Calculated surface energy relative to the bulk and H2 and minimum direct gap of films that contain silicon

The table lists the surface energy relative to the bulk and H2 and minimum direct gap of 6 films that contain silicon, calculated with LDA in VASP 6.6.1.

```
crystal         crystal structure              film  surface energy against bulk and H2 (J/m²)  minimum direct gap (eV)
SiC(10-10)               wurtzite   8.0 Å, H-capped                                      -0.09                      3.1
SiGe2(100)                 Pmn2_1   3.9 Å, H-capped                                       0.20                      2.0
Si2Ge3Sn(010)                Imm2  12.0 Å, H-capped                                       0.21                      0.5
SiGeSn2(11-20)                R3m   8.4 Å, H-capped                                       0.10                      0.9
SiGe(100)                    Pmma   9.9 Å, H-capped                                       0.20                      1.0
SiGe2Sn(11-20)               P3m1   4.1 Å, H-capped                                       0.23                      2.7
```

The highest surface energy relative to the bulk and H2 in the set belonged to SiGe2Sn(11-20), at 0.23 J/m², while SiC(10-10) had the lowest surface energy relative to the bulk and H2, at -0.09 J/m². A comparison of the minimum direct gap with the surface energy relative to the bulk and H2 revealed no systematic connection for these crystals.